# Band gap and electron affinity calculated for films with (110) faces

Calculated values of the band gap and electron affinity are reported for 9 films with (110) faces. VASP was used throughout, with HSE06 as the method. The structures used here were obtained from a preceding relaxation with PBEsol.

\begin{tabular}{lrrrr}
\hline
crystal & crystal structure & film & band gap (eV) & electron affinity (eV) \\
\hline
Lu2Si2O7(110) & C2/m & 5.3 Å & 5.2 & 2.42 \\
BP(110) & zinc blende & 11.2 Å & 1.0 & 4.99 \\
AlN(110) & – & 11 Å, Al at the surface & 3.8 & 2.61 \\
InSb(110) & zinc blende & 11.5 Å & 1.2 & 3.69 \\
CdSe(110) & zinc blende & 8.6 Å & 2.3 & 3.95 \\
MgGeAs2(110) & I-42d & 8.4 Å & 1.5 & 4.13 \\
YbH2(110) & Pnma & 4.4 Å & 3.8 & 1.29 \\
TlCuSe2(110) & I-42d & 8.3 Å & 0.8 & 4.64 \\
AlSb(110) & zinc blende & 8.7 Å & 1.3 & 3.98 \\
\hline
\end{tabular}

Crystals with a larger electron affinity tend to have a smaller band gap. A deviation is observed for MgGeAs2(110) compared with InSb(110). Its electron affinity is larger (4.13 eV against 3.69 eV), but its band gap (1.5 eV) is larger than that of InSb(110) (1.2 eV).